# Table: effective hole mass and effective electron mass for crystals of two elements

For this entry we calculated the effective hole mass and effective electron mass of 13 crystals of two elements, using TASK as implemented in GPAW. We did not relax the structures again here. They come from an earlier relaxation with HSE06. Keep in mind that the mean atomic mass is fixed by the formula and is not an output of the calculations.

<table>
<tr><th>crystal</th><th>structure</th><th>hole mass (mₑ)</th><th>mean atomic mass (u)</th><th>electron mass (mₑ)</th></tr>
<tr><td>BaO2</td><td>I4/mmm</td><td>3.3</td><td>56</td><td>0.55</td></tr>
<tr><td>Na3P</td><td>ReO3 type</td><td>1.8</td><td>25</td><td>0.35</td></tr>
<tr><td>GeTe</td><td>R3m</td><td>1.5</td><td>100</td><td>0.14</td></tr>
<tr><td>BaO</td><td>NiAs type</td><td>0.9</td><td>77</td><td>0.53</td></tr>
<tr><td>SnS2</td><td>I-42d</td><td>0.9</td><td>61</td><td>0.69</td></tr>
<tr><td>Cu3P</td><td>ReO3 type</td><td>0.9</td><td>55</td><td>0.27</td></tr>
<tr><td>ZnO</td><td>wurtzite</td><td>0.8</td><td>41</td><td>0.25</td></tr>
<tr><td>SnSe2</td><td>I-42d</td><td>0.7</td><td>92</td><td>0.52</td></tr>
<tr><td>GeSe2</td><td>I-42d</td><td>0.6</td><td>77</td><td>0.80</td></tr>
<tr><td>Ag3P</td><td>ReO3 type</td><td>0.6</td><td>89</td><td>0.30</td></tr>
<tr><td>HfS2</td><td>P4_2/nmc</td><td>0.5</td><td>81</td><td>0.51</td></tr>
<tr><td>SiC</td><td>zinc blende</td><td>0.5</td><td>20</td><td>0.27</td></tr>
<tr><td>GeC</td><td>zinc blende</td><td>0.3</td><td>42</td><td>0.30</td></tr>
</table>

No crystal in the table has an effective hole mass above that of BaO2 (3.3 mₑ) or below that of GeC (0.3 mₑ). As far as this table goes, the effective electron mass and the effective hole mass are not related in any obvious way. Averaged over the 3 crystals that contain oxygen, the effective hole mass is 1.7 mₑ, compared with 0.8 mₑ for the remaining ones.